Listed below are the Young's modulus, Debye temperature, Poisson's ratio and volume per atom of 8 crystals that contain silicon. The numbers come from calculations with r2SCAN as the method and VASP as the code.

<table>
<tr><th>crystal</th><th>structure</th><th>Young's modulus (GPa)</th><th>elastic Debye temperature (K)</th><th>Poisson's ratio</th><th>volume per atom (Å³)</th></tr>
<tr><td>SiGeO4</td><td>F-43m</td><td>116</td><td>528.74</td><td>0.3657</td><td>19.0</td></tr>
<tr><td>Cu2HgSiTe3S</td><td>Cm</td><td>63</td><td>221.77</td><td>0.3057</td><td>25.7</td></tr>
<tr><td>ZrSiGeSnO8</td><td>I-4m2</td><td>244</td><td>618.47</td><td>0.3050</td><td>11.3</td></tr>
<tr><td>CdCo2Si</td><td>P4/mmm</td><td>229</td><td>460.60</td><td>0.2825</td><td>12.4</td></tr>
<tr><td>HfWSi</td><td>Pnma</td><td>299</td><td>390.23</td><td>0.2659</td><td>16.4</td></tr>
<tr><td>HfNiSi</td><td>half-Heusler</td><td>247</td><td>428.96</td><td>0.2542</td><td>15.8</td></tr>
<tr><td>Si5GeSn2</td><td>P-42m</td><td>126</td><td>415.87</td><td>0.2201</td><td>23.8</td></tr>
<tr><td>BaMgSi</td><td>P4/nmm</td><td>63</td><td>285.06</td><td>0.2149</td><td>28.2</td></tr>
</table>

No crystal here exceeds BaMgSi in volume per atom, which reaches 28.2 Å³, and none falls below ZrSiGeSnO8, which comes to 11.3 Å³. The Debye temperature and the volume per atom move mostly in opposite directions: a higher Debye temperature usually goes with a smaller volume per atom. The tendency does not hold for SiGeO4 compared with HfNiSi. With 528.74 K its Debye temperature is higher than the 428.96 K of HfNiSi, while its volume per atom of 19.0 Å³ is larger than 15.8 Å³.